Below are maximum atomic spin moment and volume per atom of 16 crystals of three elements, calculated with PBE using VASP 6.6.1.

```
crystal             max. spin moment of an atom (μB)  volume per atom (Å³)
MnZnF4 (Cmmm)                                    4.6                 12.90
MnInCu2 (Heusler)                                3.7                 14.95
CrAgAu (Cmcm)                                    3.6                 17.08
Mg2Fe21Ge6 (Fm-3m)                               3.0                 13.68
MnAlNi (P6_3/mmc)                                3.0                 12.67
Nd2SbO2 (I4/mmm)                                 2.9                 21.56
FeNiPt2 (R3m)                                    2.9                 13.82
FeAuP (P-62m)                                    2.6                 15.36
V6Ni16As7 (Fm-3m)                                1.3                 12.41
CaCo2P2 (I4/mmm)                                 0.6                 14.22
Ti4V3Mn5 (Amm2)                                  0.0                 13.45
ZrFeSi (Pnma)                                    0.0                 14.90
V13MnCo12 (R-3m)                                 0.0                 11.84
Zr4FeP (P4/mcc)                                  0.0                 18.73
Y3NiB4 (Immm)                                    0.0                 15.55
Hf4Co2C (Fd-3m)                                  0.0                 15.83
```

Nd2SbO2 has the largest volume per atom (21.56 Å³), V13MnCo12 the smallest (11.84 Å³). There is no clear relation between the maximum atomic spin moment and the volume per atom in this table. Split the table: the 3 crystals that contain vanadium average 12.57 Å³ in volume per atom, the others 15.48 Å³.